# Crystals that contain barium compared by transverse speed of sound, elastic constant C44, mean nearest-neighbour distance and bulk modulus

This table holds transverse speed of sound, elastic constant C44, mean nearest-neighbour distance and bulk modulus for 14 crystals that contain barium. The values come from SevenNet-0 calculations run in SevenNet.

| crystal | structure | transverse speed of sound (km/s) | C44 (GPa) | mean nearest-neighbour distance (Å) | bulk modulus (GPa) |
|---|---|---|---|---|---|
| Ba3SiO | Pm-3m | 1.8 | 13.2 | 2.957 | 41.1 |
| Ba3Cd3SiGe2 | R32 | 1.7 | 11.6 | 3.013 | 41.4 |
| BaPbS2 | R-3m | 2.0 | 28.9 | 3.096 | 47.2 |
| BaF2 | fluorite | 2.4 | 26.4 | 2.717 | 62.3 |
| Ba2NbO4 | I4/mmm | 2.6 | 33.4 | 2.253 | 82.9 |
| Ba2Pt3O8 | R-3m | 1.6 | 14.8 | 2.138 | 92.5 |
| BaSrPb2O6 | P4/mmm | 2.4 | 18.8 | 2.332 | 100.6 |
| BaSrIrO4 | I4mm | 2.2 | 35.2 | 2.193 | 108.5 |
| BaZrN2 | R-3m | 3.3 | 61.5 | 2.434 | 134.1 |
| BaHfSO2 | P4/mmm | 3.2 | 45.8 | 2.380 | 138.6 |
| Ba3Zr2NbO9 | P4/mmm | 3.6 | 70.0 | 2.270 | 152.1 |
| BaSrZr2O6 | Fm-3m | 4.0 | 76.0 | 2.289 | 154.9 |
| BaNaHfNbO6 | F-43m | 3.6 | 60.9 | 2.207 | 168.1 |
| BaSr2Nb3O9 | P4/mmm | 3.4 | 51.9 | 2.216 | 170.3 |

Crystals with a higher bulk modulus mostly have a higher elastic constant C44 as well. An exception appears with Ba2Pt3O8 (bulk modulus 92.5 GPa, elastic constant C44 14.8 GPa) and BaPbS2 (bulk modulus 47.2 GPa, elastic constant C44 28.9 GPa): the crystal with the higher bulk modulus, Ba2Pt3O8, has the lower elastic constant C44. Likewise, BaSr2Nb3O9 has a higher bulk modulus than Ba3Zr2NbO9 (170.3 GPa and 152.1 GPa), but the elastic constant C44 of BaSr2Nb3O9 is lower, at 51.9 GPa for BaSr2Nb3O9 against 70.0 GPa for Ba3Zr2NbO9. A mean bulk modulus of 147.0 GPa holds for the 3 crystals that contain zirconium, compared with 95.8 GPa for the others.